Films that contain nickel compared by surface energy, work function and mean nearest-neighbour distance

Using VASP 6.6.1 with PBEsol, we obtained the surface energy, work function and mean nearest-neighbour distance of 10 films that contain nickel, listed in the table below.

| crystal | crystal structure | film | surface energy (J/m²) | work function (eV) | mean nearest-neighbour distance (Å) |
|---|---|---|---|---|---|
| Lu3NiPt2Bi3(010) | Imm2 | 6.9 Å | 1.231 | 3.96 | 2.7295 |
| Al2Ni(10-10) | P-3m1 | 12.0 Å | 1.265 | 4.03 | 2.3907 |
| LuNiSb(110) | half-Heusler | 6.6 Å | 1.528 | 4.05 | 2.6025 |
| In4NiAg(100) | I422 | 6.7 Å | 0.671 | 4.22 | 2.6270 |
| Al4NiHg(11-20) | R-3m | 4.1 Å | 1.235 | 4.34 | 2.4259 |
| ZrNiP2(100) | P4/nmm | 3.6 Å | 1.687 | 4.55 | 2.2822 |
| CoNiPt(11-20) | P3m1 | 3.9 Å | 2.420 | 4.94 | 2.3811 |
| NiRhAs(100) | P4/nmm | 8.9 Å | 1.768 | 4.96 | 2.3511 |
| CoNiB2(010) | Amm2 | 7.2 Å | 3.166 | 5.10 | 1.9158 |
| NiS(11-20) | NiAs type | 5.1 Å | 0.662 | 5.18 | 2.2153 |

As the mean nearest-neighbour distance grows, the work function tends to fall, though not in every case. In4NiAg(100) and Al2Ni(10-10) go against this tendency. In4NiAg(100) has the larger mean nearest-neighbour distance (2.6270 Å against 2.3907 Å), yet its work function, 4.22 eV, is larger than that of Al2Ni(10-10), 4.03 eV. Of all entries, Lu3NiPt2Bi3(010) has the largest mean nearest-neighbour distance, 2.7295 Å, and CoNiB2(010) the smallest, 1.9158 Å. Al2Ni(10-10) and CoNiPt(11-20) nearly match in mean nearest-neighbour distance (2.3907 Å and 2.3811 Å). In work function they are clearly apart, with 4.03 eV for Al2Ni(10-10) and 4.94 eV for CoNiPt(11-20).